The table below lists the formation energy and mean nearest-neighbour distance of 8 crystals of space group P-62m, all calculated with PET-OMat-S in UPET.

| crystal | formation energy (eV/atom) | mean nearest-neighbour distance (Å) |
|---|---|---|
| SrAs | -1.062 | 2.880 |
| Hf6Ga2Fe | -0.343 | 2.747 |
| Zn5Au | -0.109 | 2.737 |
| CuPd2Rh3 | 0.093 | 2.682 |
| TiPdGe | -0.672 | 2.581 |
| NbMnSi | -0.592 | 2.475 |
| TiCrP | -0.970 | 2.402 |
| Ni2P | -0.510 | 2.243 |

At the top end of the formation energy range sits CuPd2Rh3 with 0.093 eV/atom, and at the bottom end sits SrAs with -1.062 eV/atom. No clear pattern connects formation energy with mean nearest-neighbour distance across the table.